### Surface energy and mean nearest-neighbour distance of films that contain cobalt

We list 11 films that contain cobalt in the table below. Each row shows the surface energy and mean nearest-neighbour distance of one crystal. These values were computed with PBEsol in VASP.

| crystal | crystal structure | film | surface energy (J/m²) | mean nearest-neighbour distance (Å) |
|---|---|---|---|---|
| Al2CoAg(110) | P4/mmm | 6.1 Å | 1.66 | 2.51 |
| FeCoNi(110) | I4mm | 6.9 Å | 2.72 | 2.40 |
| CoNiSi2(110) | P4/mmm | 11.8 Å | 1.04 | 2.35 |
| AlFe2Co(110) | P4/mmm | 5.8 Å | 2.37 | 2.39 |
| Li2FeCoO4(010) | C2/m | 4.2 Å | 1.66 | 1.87 |
| Al2CoPt(001) | P2_1 | 4.7 Å | 1.97 | 2.40 |
| VCoSi(110) | half-Heusler | 9.5 Å | 2.99 | 2.26 |
| CoAgO2(11-20) | R-3m | 8.5 Å | 1.53 | 1.91 |
| CoB4(010) | Pnnm | 5.3 Å | 3.50 | 1.74 |
| Co2SiGe(100) | P2_1 | 17.9 Å | 1.77 | 2.32 |
| NbCoSn(110) | half-Heusler | 4.2 Å | 2.14 | 2.38 |

No clear link between the mean nearest-neighbour distance and the surface energy appears in this table. CoNiSi2(110) has a mean nearest-neighbour distance of 2.35 Å, close to the 2.38 Å of NbCoSn(110). Its surface energy of 1.04 J/m² is clearly apart from the 2.14 J/m² of NbCoSn(110).